The following table collects effective electron mass, band gap, formation energy and volume per atom for 7 crystals that contain magnesium. These are calculated values, obtained with PBEsol using VASP.

```
crystal                electron mass (mₑ)  band gap (eV)  formation energy (eV/atom)  volume per atom (Å³)
Mg3ZnSi2O8 (Pmc2_1)                 0.388            4.1                       -2.71                10.411
MgZn3C4N8 (R-3m)                    0.638            1.9                       -0.22                10.581
Mg2GaAgSe2S2 (Pmn2_1)               0.171            1.8                       -0.89                23.436
Mg4Zn2CdHgS8 (Cm)                   0.168            1.6                       -1.00                22.260
Mg4PNCl2 (I-4m2)                    0.232            1.6                       -1.04                16.967
Mg3MnO4 (Pm-3m)                     0.329            1.1                       -2.42                 9.679
Mg3Cd2Te2Se3 (R3m)                  0.125            0.5                       -0.81                29.512
```

The volume per atom of Mg3Cd2Te2Se3, 29.512 Å³, is the largest in the table, while that of Mg3MnO4, 9.679 Å³, is the smallest. If we compare the volume per atom with the effective electron mass, we see a general tendency for a larger volume per atom to come with a smaller effective electron mass. MgZn3C4N8 and Mg3MnO4 are one example that goes against this tendency. MgZn3C4N8 has the larger volume per atom (10.581 Å³ against 9.679 Å³), but its effective electron mass is larger: 0.638 mₑ against 0.329 mₑ.